Maximum atomic spin moment and density of states near the Fermi level for a set of point defects in crystals that contain iron

Listed below are the maximum atomic spin moment and density of states near the Fermi level of 8 point defects in crystals that contain iron, as calculated with LDA in SIESTA 5.4.2. Before these calculations, the crystal structures had been relaxed with r2SCAN.

```
crystal     crystal structure                                    defect  max. spin moment of an atom (μB)  DOS within 0.4 eV of the Fermi level (states/eV per atom)
FeCO3                    R-3c                                   12.5% B                               3.7                                                       0.69
FeIr4                    I4/m                Zn-doped, cell of 30 atoms                               2.4                                                       0.96
Fe                        fcc  far pair of Al dopants, cell of 27 atoms                               2.5                                                       1.31
MnFe2Ni9                 Cmmm                                  11.1% Ag                               3.5                                                       0.86
MnAl2FeRh4             P4/mmm                Ag-doped, cell of 32 atoms                               3.5                                                       0.58
Fe3Ni5Pt4                Pmmm                                  12.5% Zn                               3.1                                                       0.99
Fe2O3                    R-3c                                   4.17% F                               3.4                                                       1.22
FeCo                CsCl type       Fe-on-Co antisite, cell of 32 atoms                               2.8                                                       0.96
```

Of all entries, FeCO3 with 12.5% B has the largest maximum atomic spin moment (3.7 μB) and Zn-doped FeIr4 the smallest (2.4 μB). Across the table, a lower density of states near the Fermi level is mostly found in crystals whose maximum atomic spin moment is larger. Against this tendency, Fe2O3 with 4.17% F has a larger maximum atomic spin moment than Zn-doped FeIr4 (3.4 μB against 2.4 μB) but a higher density of states near the Fermi level (1.22 states/eV per atom against 0.96 states/eV per atom).